The net spin moment per atom and density of states near the Fermi level shown here for 16 crystals that contain iron come from LAK calculations run in VASP. PBEsol was used beforehand to relax the crystal structures. The column for mean atomic mass is derived from the formula alone.

```
crystal    structure  net moment per atom (μB)  DOS within 0.2 eV of the Fermi level (states/eV per atom)  mean atomic mass (u)
Ba2NbFeO6     P4/mmm                       0.5                                                        0.1                 51.94
SrFeO2        P4/mmm                       0.9                                                        0.3                 43.87
Mn2FePd3        Pmmm                       2.0                                                        0.4                 80.83
FeNi2Pt         Cmmm                       1.3                                                        0.6                 92.08
FePd          P4/mmm                       1.7                                                        0.5                 81.13
FeNiSbI         P3m1                       0.5                                                        0.8                 90.80
MgFeO2        P4/mmm                       0.9                                                        0.2                 28.04
CrFeTe2        P-3m1                       1.3                                                        1.2                 90.76
Fe4Co3Pt      P4/mmm                       2.2                                                        0.4                 74.41
In8CdFe         C222                       0.2                                                        0.4                108.68
CaFeO2        P4/mmm                       0.9                                                        0.3                 31.98
MnFe3Co2       P-3m1                       2.5                                                        0.5                 56.72
FeNiPdRh        Pmmm                       1.3                                                        0.4                 80.97
CaMnFeAs2      I-4m2                       1.2                                                        0.5                 60.14
FeRhGe         P-62m                       1.0                                                        0.5                 77.13
HfFe2W        P4/mmm                       0.6                                                        0.8                118.50
```

Of all entries, MnFe3Co2 has the largest net spin moment per atom, at 2.5 μB, and In8CdFe the smallest, at 0.2 μB. For this set of crystals, density of states near the Fermi level and net spin moment per atom vary without any clear connection. Net spin moment per atom averages 1.9 μB among the 3 crystals that contain manganese and 1.0 μB among the others.